Log entry, point defects in crystals that contain oxygen: gap between filled and empty levels and outward shift of the neighbours

This table holds the gap between filled and empty levels and outward shift of the neighbours for 10 point defects in crystals that contain oxygen. None of it is measured: the numbers were computed with PBE, using VASP.

```
crystal	crystal structure	defect	gap between filled and empty levels (eV)	mean outward shift of neighbours (Å)
TiMnO3	R-3	Mn vacancy, cell of 39 atoms	0.0	0.16
HfSiO4	Cmmm	O vacancy (next to 2 Si), cell of 23 atoms	0.3	0.32
SrHfFe2O6	R3	Sr vacancy, cell of 39 atoms	0.4	0.03
Mg3Zn2CdO6	P3m1	Cd-on-Mg antisite (site 1 of 3), cell of 36 atoms	0.6	0.20
Zn4CdO5	Cm	O vacancy (site 4 of 5), cell of 29 atoms	1.2	-0.15
TaNbO5	C2/m	Nb-on-Ta antisite, cell of 28 atoms	1.7	0.00
MgZnAl4O8	Cm	O vacancy (site 1 of 8), cell of 27 atoms	1.8	-0.01
Hf4Si2GeSnO16	P-4m2	O vacancy (site 3 of 4), cell of 23 atoms	2.2	-0.44
Na2NbSbO6	R3	Sb-on-Nb antisite, cell of 40 atoms	2.7	0.02
ZrHfO4	P-4m2	Hf-on-Zr antisite, cell of 24 atoms	4.3	-0.02
```

If you sort by gap between filled and empty levels, you will see the outward shift of the neighbours fall as the gap between filled and empty levels rises for most of the crystals, though not for every one. Take the Sb-on-Nb antisite in Na2NbSbO6 (gap between filled and empty levels 2.7 eV, outward shift of the neighbours 0.02 Å) and the O vacancy in Zn4CdO5 (gap between filled and empty levels 1.2 eV, outward shift of the neighbours -0.15 Å). The first has the larger gap between filled and empty levels, but its outward shift of the neighbours is larger, which goes against the trend. Of all the entries, the O vacancy in HfSiO4 has the largest outward shift of the neighbours, at 0.32 Å, and the O vacancy in Hf4Si2GeSnO16 has the smallest, at -0.44 Å.